The table lists the calculated formation energy and minimum direct gap of 7 crystals of space group P4/mmm that contain oxygen, obtained with PBE in Quantum ESPRESSO. The mean atomic mass follows directly from the composition and is not a result of the calculations.

| crystal | formation energy (eV/atom) | minimum direct gap (eV) | mean atomic mass (u) |
|---|---|---|---|
| Ti2SnPbO6 | −2.235 | 1.3 | 51.76 |
| SrZr3Pb2O9 | −2.669 | 2.7 | 61.31 |
| Rb2Zr2O5 | −2.664 | 2.0 | 48.15 |
| LaScGa2O6 | −2.283 | 2.4 | 41.93 |
| Li2Hf2O5 | −2.714 | 2.6 | 50.09 |
| Ti2SnPb3O9 | −1.957 | 1.8 | 65.34 |
| Na6IBrO2 | −1.348 | 1.9 | 37.67 |

Na6IBrO2 has the highest formation energy in the table, at −1.348 eV/atom, and Li2Hf2O5 the lowest, at −2.714 eV/atom. In most cases the minimum direct gap is smaller where the formation energy is higher. The tendency does not hold for Na6IBrO2 and Ti2SnPbO6: the formation energy of Na6IBrO2 is higher (−1.348 eV/atom against −2.235 eV/atom), while its minimum direct gap is larger (1.9 eV against 1.3 eV). The formation energy of SrZr3Pb2O9 (−2.669 eV/atom) is close to that of Rb2Zr2O5 (−2.664 eV/atom), while the minimum direct gap is 2.7 eV and 2.0 eV respectively.